Calculated ionisation energy, minimum direct gap, mean nearest-neighbour distance and electron affinity of films that contain oxygen

The ionisation energy, minimum direct gap, mean nearest-neighbour distance and electron affinity of 7 films that contain oxygen in this table come from PBEsol calculations in Quantum ESPRESSO 7.5.

\begin{tabular}{lrrrrrr}
\hline
crystal & crystal structure & film & ionisation energy (eV) & minimum direct gap (eV) & mean nearest-neighbour distance (Å) & electron affinity (eV) \\
\hline
YNbO4(001) & P2\_1 & 5.3 Å & 3.6 & 2.623 & 2.01 & 1.286 \\
Mg3ZnO4(010) & C2/m & 4.5 Å & 4.3 & 0.712 & 2.03 & 3.619 \\
La2MgTiO6(11-20) & R-3 & 8.4 Å & 6.0 & 3.270 & 2.01 & 2.816 \\
TiO2(110) & – & 8 Å, O at the surface & 7.0 & 2.584 & 1.82 & 4.380 \\
AlGaO3(11-20) & R-3 & 9.8 Å & 7.1 & 2.353 & 1.85 & 4.727 \\
HfTiO4(100) & P-42\_1m & 4.7 Å & 7.8 & 3.722 & 1.86 & 4.109 \\
ZrTiO4(001) & C2/m & 12.9 Å & 8.3 & 3.048 & 1.90 & 5.245 \\
\hline
\end{tabular}

A larger electron affinity is mostly found in crystals whose ionisation energy is higher. Compare La2MgTiO6(11-20) and Mg3ZnO4(010): the ionisation energy is higher for La2MgTiO6(11-20) (6.0 eV, against 4.3 eV), but the electron affinity is smaller (2.816 eV, against 3.619 eV). Of all crystals here, ZrTiO4(001) has the largest electron affinity and YNbO4(001) the smallest.